# Computed Fermi velocity and density across crystals of two elements

Here are 7 crystals of two elements with their Fermi velocity and density. Every value was computed with r2SCAN, and the runs were done in the unnamed code.

| crystal | mean Fermi velocity (×10⁵ m/s) | density (g/cm³) |
|---|---|---|
| PbBi (P4/mmm) | 11.674 | 10.901 |
| Li3Au (Fm-3m) | 7.820 | 5.907 |
| Zr2S (CdI2 type) | 3.981 | 5.841 |
| CrB (Cmcm) | 3.608 | 6.352 |
| TiPd (Pmma) | 3.224 | 8.297 |
| VSe (WC type) | 3.025 | 6.996 |
| Ti3Ag (I4/mmm) | 2.090 | 6.159 |

Among these crystals, PbBi has the highest Fermi velocity, at 11.674 ×10⁵ m/s, while Ti3Ag has the lowest Fermi velocity, at 2.090 ×10⁵ m/s. We see no clear connection between the density and the Fermi velocity across these crystals. Take Li3Au and Zr2S. Their density is almost the same, 5.907 g/cm³ and 5.841 g/cm³, but the Fermi velocity comes out clearly different, 7.820 ×10⁵ m/s and 3.981 ×10⁵ m/s.